Below are the ionisation energy, minimum direct gap and electron affinity of 6 sheets that contain tungsten. The values are results of r2SCAN+rVV10 calculations carried out with VASP. Before the calculations, the structures were relaxed using PBE+D3(BJ).

| crystal | form | ionisation energy (eV) | minimum direct gap (eV) | electron affinity (eV) |
|---|---|---|---|---|
| WMoO4 | single layer | 6.9 | 1.9 | 5.6 |
| WMoS4 | single layer | 6.0 | 1.9 | 4.1 |
| WS2 | turned 180°, S over W | 5.5 | 2.0 | 4.0 |
| WSe2 | turned 180°, Se over Se | 5.3 | 1.8 | 3.7 |
| WMoSe4 | 3 layers | 5.1 | 1.3 | 4.0 |
| W2TeSe3 | 2 layers | 4.6 | 1.4 | 3.5 |

The largest minimum direct gap in the table is that of WS2, 2.0 eV, and the smallest is that of WMoSe4, 1.3 eV. There is a tendency for the minimum direct gap to be larger in crystals whose ionisation energy is higher. WMoO4 has a higher ionisation energy than WS2 (6.9 eV against 5.5 eV), but its minimum direct gap is smaller (1.9 eV against 2.0 eV). Separating the 3 crystals that contain selenium from the others gives mean minimum direct gaps of 1.5 eV and 1.9 eV, respectively.